## Density of states near the Fermi level and substitution energy for indium-doped crystals

For 8 indium-doped crystals, the table reports density of states near the Fermi level and substitution energy. All entries come from rVV10 calculations run in VASP 6.6.1.

| crystal | crystal structure | defect | DOS within 0.4 eV of the Fermi level (states/eV per atom) | substitution energy (eV) |
|---|---|---|---|---|
| ZrMo3Te8 | Pm | In-doped, cell of 24 atoms | 0.6 | 1.21 |
| Ge3Bi2Te6 | Cm | In-doped, cell of 33 atoms | 0.2 | −0.35 |
| CuSn3O4 | P4mm | In-doped, cell of 32 atoms | 0.2 | −1.17 |
| HgSnTeSe | Pm | In-doped, −1.6% biaxial strain in the (100) plane, cell of 32 atoms | 0.3 | −0.75 |
| CdSnTeSe | R3m | In-doped, cell of 28 atoms | 0.2 | 0.03 |
| ZrSn3Se8 | P2/m | In-doped, cell of 36 atoms | 0.4 | 0.15 |
| NbS2 | P6_3/mmc | In-doped, cell of 24 atoms | 0.6 | 3.83 |
| CuSnO2 | P4mm | In-doped, cell of 32 atoms | 0.3 | −1.71 |

Values of substitution energy range from −1.71 eV for In-doped CuSnO2 up to 3.83 eV for In-doped NbS2. As a rule, though not always, the entries with a higher density of states near the Fermi level also show a higher substitution energy. In-doped CuSnO2 and In-doped Ge3Bi2Te6 run against this tendency: In-doped CuSnO2 has the higher density of states near the Fermi level of the two (0.3 states/eV per atom against 0.2 states/eV per atom), yet its substitution energy is lower (−1.71 eV against −0.35 eV). The 5 crystals that contain tin have a mean substitution energy of −0.69 eV, the others one of 1.56 eV.

Defect energies here are for neutral defects, with atoms exchanged with the pure elements.